This table holds maximum atomic spin moment and density of states near the Fermi level for 7 films with (11-20) faces. The calculations used PBE as implemented in VASP 6.6.1.

```
crystal          crystal structure                    film  max. spin moment of an atom (μB)  DOS within 0.2 eV of the Fermi level (states/eV per atom)
TiWCN(11-20)                  P3m1                   5.8 Å                             0.144                                                        0.7
NiPt(11-20)                   R-3m                   9.5 Å                             0.892                                                        1.6
Co3Ag2Rh(11-20)                  –  8 Å, Rh at the surface                             1.987                                                        1.3
CoRh(11-20)                   R-3m                   6.6 Å                             2.006                                                        1.4
TaFeN2(11-20)                P-6m2                   5.9 Å                             2.129                                                        0.7
FeNi2Pt(11-20)               P-6m2                   6.6 Å                             3.025                                                        1.1
MnCu(11-20)                   R-3m                   9.0 Å                             3.924                                                        0.8
```

Sorted by density of states near the Fermi level, the crystals show no clear pattern in maximum atomic spin moment.